We calculated the densities of states near the Fermi level of 12 crystals of three elements. The method was PBEsol+D3(BJ), and the program was Quantum ESPRESSO. The results are in the table. A prior relaxation with PBE supplied the crystal structures. We did not calculate the mean atomic mass. We read it off the chemical formula.

| crystal | structure | mean atomic mass (u) | DOS within 0.2 eV of the Fermi level (states/eV per atom) |
|---|---|---|---|
| Ga2SbP | P3m1 | 73 | 0.06 |
| Si4GeC3 | Cm | 28 | 0.14 |
| LiAg2Sn | Heusler | 85 | 0.24 |
| LiAg2Pb | Heusler | 107 | 0.25 |
| LiAg2Ge | Heusler | 74 | 0.25 |
| Cd2TeO | P3m1 | 92 | 0.26 |
| LiGaAg2 | Heusler | 73 | 0.28 |
| LiCdAg2 | Heusler | 84 | 0.32 |
| AlSb2As3 | I-4m2 | 83 | 0.34 |
| Cu4SeS3 | P3m1 | 54 | 0.83 |
| CsCuCl3 | P6_3/mmc | 61 | 0.84 |
| CsCuI3 | P6_3/mmc | 115 | 0.88 |

CsCuI3 had the highest density of states near the Fermi level in the table, 0.88 states/eV per atom. Ga2SbP had the lowest, 0.06 states/eV per atom. Knowing the density of states near the Fermi level did not help to predict the mean atomic mass here. The two were not clearly related. In LiAg2Ge 0.25 states/eV per atom, LiAg2Sn 0.24 states/eV per atom, LiAg2Pb 0.25 states/eV per atom, one element moved down its group. The density of states near the Fermi level followed no single direction.